Overview of band gap, density and volume per atom in crystals of space group Ima2

For 16 crystals of space group Ima2, the band gap, density and volume per atom were calculated with r2SCAN using VASP 6.6.1, and the results are given below. The mean atomic mass is not a calculated result but follows from the formula.

| crystal | mean atomic mass (u) | band gap (eV) | density (g/cm³) | volume per atom (Å³) |
|---|---|---|---|---|
| ZrHfGa | 113 | 0.00 | 9.432 | 19.92 |
| TaNbSi | 101 | 0.00 | 10.347 | 16.15 |
| TiTaSi | 86 | 0.00 | 9.070 | 15.68 |
| ZnSiN2 | 30 | 0.00 | 4.257 | 11.85 |
| SiGeC | 38 | 0.00 | 4.575 | 13.64 |
| GaAgTe2 | 108 | 0.00 | 5.793 | 31.01 |
| TaReSi | 132 | 0.00 | 14.663 | 14.92 |
| In2TeS | 97 | 0.18 | 5.414 | 29.85 |
| CdSnTeSe | 109 | 0.35 | 6.194 | 29.34 |
| Ga2TeSe | 87 | 0.43 | 5.407 | 26.57 |
| MgSnTeSe | 87 | 0.53 | 5.070 | 28.63 |
| Ba2In2O5 | 65 | 1.39 | 6.311 | 17.08 |
| Al2AsP | 40 | 1.60 | 3.068 | 21.63 |
| SnSiO4 | 35 | 3.18 | 2.475 | 23.57 |
| Mg2SeS | 40 | 3.42 | 2.725 | 24.32 |
| SiGeO4 | 27 | 4.91 | 2.250 | 20.26 |

- For the 3 crystals that contain oxygen, the mean band gap comes to 3.16 eV. The remaining crystals average 0.50 eV.
- Crystals with a larger band gap mostly have a lower density, though not without exception.
- Ba2In2O5 has a larger band gap than ZnSiN2 (1.39 eV against 0.00 eV), yet its density is higher: 6.311 g/cm³ against 4.257 g/cm³.